# Crystals of space group Cm and their band gap and volume per atom

Below, 10 crystals of space group Cm are listed together with their band gap and volume per atom. All values were computed in the unnamed plane-wave code with LDA.

| crystal | band gap (eV) | volume per atom (Å³) |
|---|---|---|
| GaAlP2 | 1.506 | 19.826 |
| GaAlSb2 | 0.399 | 28.049 |
| Pd3PtSi2Ge2 | 0.000 | 14.951 |
| Mg3AlCd3 | 0.000 | 19.670 |
| GaAlAs2 | 0.967 | 22.136 |
| Si4Ge2C | 0.000 | 17.086 |
| GaAlN2 | 3.091 | 10.635 |
| La3YO6 | 3.791 | 14.873 |
| Si6Ge5C5 | 0.000 | 14.075 |
| AlGa3B2Sb5As | 0.000 | 23.224 |

Within this set, the band gap gives no useful indication of the volume per atom. Separating the 3 crystals that contain germanium from the others gives mean band gaps of 0.000 eV and 1.393 eV, respectively. The densities given here are likely slightly too high, because LDA usually gives volumes slightly smaller than measured.